# Results for crystals of space group Cm: volume per atom, formation energy and minimum direct gap

Calculations with PBEsol, carried out in VASP, gave the volume per atom, formation energy and minimum direct gap of 11 crystals of space group Cm shown in the table.

\begin{tabular}{lrrr}
\hline
crystal & volume per atom (Å³) & formation energy (eV/atom) & minimum direct gap (eV) \\
\hline
Sc2TiSiO7 & 12.233 & -3.3196 & 4.17 \\
Al7GaN8 & 10.575 & -1.4063 & 3.76 \\
HfAlGaMoO8 & 12.240 & -2.5733 & 1.93 \\
Al6GaP7 & 20.422 & -0.5484 & 1.77 \\
Al4GaAsP4 & 20.865 & -0.5099 & 1.72 \\
Cd5PbSe3S3 & 27.692 & -0.5242 & 1.18 \\
ZnSiO3 & 9.949 & -2.0771 & 1.03 \\
MgZnHgTe3 & 31.855 & -0.4299 & 0.78 \\
Al2InSb3 & 30.951 & -0.0867 & 0.63 \\
AlCdAgTe3 & 31.371 & -0.3056 & 0.45 \\
Mn2CuAsSe4 & 22.506 & -0.1496 & 0.29 \\
\hline
\end{tabular}

With 4.17 eV, Sc2TiSiO7 showed the largest minimum direct gap of all entries. At the other end, the minimum direct gap of Mn2CuAsSe4 was 0.29 eV. In most cases, a higher formation energy was accompanied by a smaller minimum direct gap. Compared with ZnSiO3, Al6GaP7 had a higher formation energy (-0.5484 eV/atom against -2.0771 eV/atom) but a larger minimum direct gap (1.77 eV against 1.03 eV), contrary to the trend.